All values in the table were calculated with PET-MAD-S 1.6 using UPET 0.3.1. They cover the elastic constant C12, elastic constant C44 and density of 17 crystals of space group R-3.

```
crystal   C12 (GPa)  C44 (GPa)  density (g/cm³)
Al6Ru         62.72      95.94             4.28
NbGaBr6        4.55       7.03             4.23
ZnSiO3       162.55      35.90             5.25
Pt2Bi3Sb      68.84      40.93            12.56
HfZnF6       -16.89      30.60             5.18
GaInF6       -11.29      53.00             4.82
TiZnBr6       13.18      13.92             4.65
CuAuSn2       77.40      28.42             9.90
In7CCl12      16.84       7.89             3.95
Si            39.51      62.32             2.56
MgGeO3       139.24      89.36             4.96
LiBiCl6        5.80      10.61             3.51
TeSO6         -6.15     224.09             5.60
Li6MoO6       70.58      69.22             3.08
ZnGeO3       163.18      32.43             6.27
PdSnH6         3.10      14.97             4.19
MgSiO3       138.70     106.62             3.81
```

No systematic dependence of the density on the elastic constant C12 is apparent. In the table, Si has the lowest density, 2.56 g/cm³, and Pt2Bi3Sb the highest, 12.56 g/cm³.